Here is a table of 7 films that contain gold with their work function and density of states near the Fermi level, all calculated with vdW-DF-C09 in SIESTA. Before these calculations, the structures had been relaxed with a different method, PBEsol.

| crystal | crystal structure | film | work function (eV) | DOS within 0.2 eV of the Fermi level (states/eV per atom) |
|---|---|---|---|---|
| CuAu5Sn6(10-10) | P-3m1 | 7.5 Å | 4.229 | 0.553 |
| GaCoAgAu(110) | P4mm | 6.1 Å | 4.629 | 0.709 |
| Ni3AuPd2(100) | – | 13 Å, Au at the surface | 5.181 | 1.468 |
| Li2Al3Au3(111) | – | 9 Å, Al at the surface | 3.962 | 0.366 |
| Li2Au3Pd3(111) | – | 9 Å, Pd at the surface | 4.609 | 0.345 |
| NiAu(001) | C2/m | 4.3 Å | 5.161 | 1.532 |
| In3Au2Sn(10-11) | R-3m | 4.0 Å | 4.068 | 0.594 |

Looking at the density of states near the Fermi level, the range runs from 0.345 states/eV per atom for Li2Au3Pd3(111) up to 1.532 states/eV per atom for NiAu(001). The density of states near the Fermi level and the work function broadly move together here. A higher density of states near the Fermi level usually means a larger work function, though not in every case. The trend does not hold everywhere. In3Au2Sn(10-11) has a higher density of states near the Fermi level than Li2Au3Pd3(111) (0.594 states/eV per atom vs. 0.345 states/eV per atom), and still its work function (4.068 eV) is smaller than that of Li2Au3Pd3(111) (4.609 eV).